# The mean nearest-neighbour distance, lattice parameter c and lattice parameter b of crystals of space group P1 that contain nitrogen

For 16 crystals of space group P1 that contain nitrogen, the mean nearest-neighbour distance, lattice parameter c and lattice parameter b were calculated with SevenNet-l3i5, using SevenNet 0.13.0. The results are collected in the table that follows. Unlike the other columns, the mean atomic mass was not calculated but derived from each formula.

```
crystal,mean atomic mass (u),mean nearest-neighbour distance (Å),c (Å),b (Å)
YScIn2N4,52.44,2.2973,6.69,6.6846
YSc2In2N5,47.85,2.2826,7.46,6.6425
Al2GaInSbN3,50.29,2.0023,7.32,6.5528
Y2Sc6AlGaN10,34.22,2.1678,7.25,6.4223
MgZnSi2P3N,31.60,2.0548,7.49,6.3764
Mg2Zn2Si4P5N3,30.54,2.0148,7.38,6.2673
Mg2Zn2Si4P3N5,28.42,1.9417,6.87,6.0462
HfSi4PbN8,43.58,1.7825,5.86,5.8555
Al2Ga4PN5,36.16,1.9612,5.68,5.6955
Ga2In2SbN3,66.61,2.1002,8.26,5.6811
Al3Ga3PN5,32.59,1.9554,5.66,5.6653
Mg4SiGeSn2N8,34.21,1.9404,6.79,5.6309
TiSi2GeN4O2,26.47,1.7109,5.52,5.5119
Si3GeN4O2,24.49,1.6899,5.33,5.3225
ZrHfTi2N4O2,45.35,1.9698,5.65,5.2998
GaInP2N4O2,33.45,1.6826,5.24,5.2943
```

Of all the entries, YScIn2N4 shows the largest lattice parameter b and GaInP2N4O2 the smallest: 6.6846 Å against 5.2943 Å. Broadly speaking, lattice parameter b and mean nearest-neighbour distance increase together in this table. One departure from the rule concerns HfSi4PbN8 and ZrHfTi2N4O2. Although HfSi4PbN8 has the larger lattice parameter b (5.8555 Å, compared with 5.2998 Å), its mean nearest-neighbour distance of 1.7825 Å is smaller than the 1.9698 Å of ZrHfTi2N4O2. A mean lattice parameter b of 6.5831 Å is found for the 3 entries that contain yttrium, compared with 5.7846 Å for the rest.